The table below lists the formation energy and maximum atomic spin moment of 8 crystals that contain sulfur, all calculated with PBE in CP2K.

```json
[
  {"crystal": "Ba2MnS3", "structure": "P-6", "formation energy (eV/atom)": -1.38, "max. spin moment of an atom (μB)": 4.612},
  {"crystal": "CaCr2S4", "structure": "spinel", "formation energy (eV/atom)": -1.12, "max. spin moment of an atom (μB)": 3.380},
  {"crystal": "LiCrSeS", "structure": "R3m", "formation energy (eV/atom)": -0.97, "max. spin moment of an atom (μB)": 3.338},
  {"crystal": "Cr4InCuS8", "structure": "F-43m", "formation energy (eV/atom)": -0.79, "max. spin moment of an atom (μB)": 3.283},
  {"crystal": "ZnCr2S4", "structure": "spinel", "formation energy (eV/atom)": -0.88, "max. spin moment of an atom (μB)": 3.267},
  {"crystal": "Cr4GaCuS8", "structure": "F-43m", "formation energy (eV/atom)": -0.82, "max. spin moment of an atom (μB)": 3.256},
  {"crystal": "Ti3Sn3S2O2", "structure": "C2", "formation energy (eV/atom)": -1.01, "max. spin moment of an atom (μB)": 0.862},
  {"crystal": "Co2NiSn2S2", "structure": "C2/m", "formation energy (eV/atom)": -0.30, "max. spin moment of an atom (μB)": 0.727}
]
```

There is a general tendency in the table for the maximum atomic spin moment to decrease as the formation energy increases. Contrary to this tendency, Cr4InCuS8 has a higher formation energy than Ti3Sn3S2O2 (-0.79 eV/atom against -1.01 eV/atom), while its maximum atomic spin moment is larger (3.283 μB against 0.862 μB). As for the formation energy, the two ends of the range are marked by Co2NiSn2S2 with -0.30 eV/atom and by Ba2MnS3 with -1.38 eV/atom. Keep in mind that these calculations say nothing about whether every crystal here can be made, and some are known only on paper.